**Computed mean nearest-neighbour distance and density of crystals that contain cadmium**

For 7 crystals that contain cadmium, the table gives the mean nearest-neighbour distance and density. These values come from calculations with PBEsol+U, carried out in Quantum ESPRESSO 7.5. Unlike the other columns, the mean atomic mass needs no calculation beyond the chemical formula.

\begin{tabular}{lrrrr}
\hline
crystal & structure & mean nearest-neighbour distance (Å) & density (g/cm³) & mean atomic mass (u) \\
\hline
KCdF3 & cubic perovskite & 2.38 & 4.09 & 41.70 \\
MgCd2O3 & P-3m1 & 2.25 & 6.96 & 49.52 \\
CdO & wurtzite & 2.19 & 6.57 & 64.20 \\
AlCdSbSe & R3m & 2.55 & 4.97 & 85.03 \\
HgCdSe2 & P-4m2 & 2.64 & 6.88 & 117.74 \\
ZnCdO2 & Cmmm & 2.02 & 5.96 & 52.45 \\
ZnCd3S4 & P-43m & 2.42 & 4.72 & 66.36 \\
\hline
\end{tabular}

There is a tendency here: where the mean nearest-neighbour distance is larger, the mean atomic mass is mostly higher as well. The tendency does not always hold. For KCdF3 the mean nearest-neighbour distance is 2.38 Å, for CdO it is 2.19 Å. The mean atomic mass of KCdF3 is 41.70 u, which is lower than the 64.20 u of CdO. Of all the crystals listed, HgCdSe2 has the largest mean nearest-neighbour distance (2.64 Å) and ZnCdO2 the smallest (2.02 Å).